Calculated values of the volume per atom, shear modulus and formation energy are given below for 11 crystals that contain iridium. They were obtained with PET-OMat-S, using UPET 0.3.1.

| crystal | structure | volume per atom (Å³) | shear modulus (GPa) | formation energy (eV/atom) |
|---|---|---|---|---|
| Pd3IrSi4 | Pm | 14.9 | 67 | -0.5836 |
| CoPt2IrSi8 | R3m | 15.3 | 31 | -0.4508 |
| IrTeS | Cm | 21.0 | 42 | -0.2488 |
| Mn2CuIr | Pmmm | 12.8 | 91 | 0.0016 |
| Co6PtRh4Ir | P1 | 12.9 | 95 | 0.0229 |
| HfIrSi2 | Pmn2_1 | 15.3 | 54 | -0.6596 |
| Co2RhIr | Cm | 12.6 | 123 | 0.0426 |
| Ag2Ir3Ru5 | Cmmm | 14.7 | 109 | 0.4016 |
| Pt3IrSi4 | Pm | 15.1 | 78 | -0.7043 |
| Co7Ir3 | P3m1 | 12.3 | 111 | 0.0425 |
| NiIr7 | C2/m | 14.1 | 181 | 0.0186 |

- The shear modulus tends to be lower where the volume per atom is larger.
- The tendency does not hold for Ag2Ir3Ru5 and Mn2CuIr. Here Ag2Ir3Ru5 has the larger volume per atom (14.7 Å³, against 12.8 Å³ for Mn2CuIr), but its shear modulus, 109 GPa, is higher than the 91 GPa found for Mn2CuIr.
- A further exception is provided by NiIr7 and Co7Ir3. The larger volume per atom is found for NiIr7 (14.1 Å³ against 12.3 Å³), yet its shear modulus of 181 GPa is higher than the 111 GPa obtained for Co7Ir3.
- Averaged over the 4 crystals that contain silicon, the shear modulus amounts to 58 GPa. For the rest of the table the corresponding mean is 107 GPa.